Films with (11-20) faces: band gap, mean nearest-neighbour distance and electron affinity

In this example we look at 12 films with (11-20) faces. For each of them the table gives the band gap, mean nearest-neighbour distance and electron affinity, all calculated with PBEsol using VASP.

| crystal | crystal structure | film | band gap (eV) | mean nearest-neighbour distance (Å) | electron affinity (eV) |
|---|---|---|---|---|---|
| CsClO3(11-20) | R3m | 12.7 Å | 5.2 | 1.826 | 1.2 |
| ScZnAlO4(11-20) | R3m | 8.0 Å | 3.1 | 1.892 | 2.8 |
| ZnHgS2(11-20) | – | 8 Å, S at the surface | 1.4 | 2.332 | 4.5 |
| AlGaAsP(11-20) | P3m1 | 3.9 Å | 1.9 | 2.335 | 3.8 |
| Mg2ZnS3(11-20) | P-3m1 | 7.3 Å | 1.6 | 2.369 | 3.7 |
| GaInSbP(11-20) | R3m | 6.4 Å | 0.2 | 2.463 | 4.7 |
| AlAuTe2(11-20) | R3m | 8.9 Å | 1.3 | 2.598 | 4.0 |
| HgZnTe2(11-20) | P3m1 | 4.4 Å | 2.1 | 2.605 | 3.4 |
| In2SbP(11-20) | R3m | 6.5 Å | 0.3 | 2.609 | 4.6 |
| Sn2Pb3Se4S(11-20) | R3m | 6.4 Å | 0.3 | 2.691 | 4.0 |
| HgCdTe2(11-20) | R3m | 9.2 Å | 0.9 | 2.767 | 4.1 |
| AlIn4Sb5(11-20) | R3m | 9.1 Å | 0.7 | 2.770 | 3.9 |

If we sort the table by mean nearest-neighbour distance, AlIn4Sb5(11-20) comes out on top with 2.770 Å, and CsClO3(11-20) sits at the bottom with 1.826 Å. There is a clear inverse trend between the band gap and the mean nearest-neighbour distance. On the whole, the crystals with a larger band gap show a smaller mean nearest-neighbour distance.

Not every pair follows the trend, however. HgCdTe2(11-20) has a larger band gap than GaInSbP(11-20), with 0.9 eV compared with 0.2 eV, but its mean nearest-neighbour distance of 2.767 Å is larger than the 2.463 Å of GaInSbP(11-20). The tendency also fails for HgZnTe2(11-20) compared with ZnHgS2(11-20). Here HgZnTe2(11-20) is the crystal with the larger band gap (2.1 eV versus 1.4 eV), and still its mean nearest-neighbour distance is larger, since it comes to 2.605 Å, whereas ZnHgS2(11-20) has 2.332 Å.